Table 1 lists the lattice parameter a, density and band gap of 9 crystals of space group F-43m that contain oxygen, calculated at the r2SCAN level with the unnamed plane-wave code. The column of mean atomic masses follows from the composition alone and required no calculation.

<table>
<tr><th>crystal</th><th>mean atomic mass (u)</th><th>a (Å)</th><th>density (g/cm³)</th><th>band gap (eV)</th></tr>
<tr><td>BaSrHfNbO6</td><td>59.2</td><td>8.2167</td><td>7.1</td><td>0.00</td></tr>
<tr><td>CsLiWO4</td><td>55.4</td><td>8.4410</td><td>4.3</td><td>5.05</td></tr>
<tr><td>BaSrZrSnO6</td><td>53.1</td><td>8.2695</td><td>6.2</td><td>5.04</td></tr>
<tr><td>BaLiPrTeO6</td><td>50.9</td><td>7.9605</td><td>6.7</td><td>0.00</td></tr>
<tr><td>BaLiLaTeO6</td><td>50.7</td><td>7.9999</td><td>6.6</td><td>3.93</td></tr>
<tr><td>NaSrLaTeO6</td><td>47.3</td><td>8.0694</td><td>6.0</td><td>3.82</td></tr>
<tr><td>BaSrTiNbO6</td><td>46.2</td><td>8.0250</td><td>5.9</td><td>0.00</td></tr>
<tr><td>CsLiMoO4</td><td>42.8</td><td>8.4147</td><td>3.3</td><td>4.91</td></tr>
<tr><td>CsLiCrO4</td><td>36.5</td><td>8.1152</td><td>3.2</td><td>3.24</td></tr>
</table>

With few exceptions, the band gap is larger where the lattice parameter a is larger. Exceptions do occur. BaSrHfNbO6 has a larger lattice parameter a than BaLiLaTeO6 (8.2167 Å against 7.9999 Å), yet its band gap is smaller (0.00 eV against 3.93 eV). The 3 crystals that contain tellurium have a mean lattice parameter a of 8.0099 Å, compared with 8.2470 Å for the rest.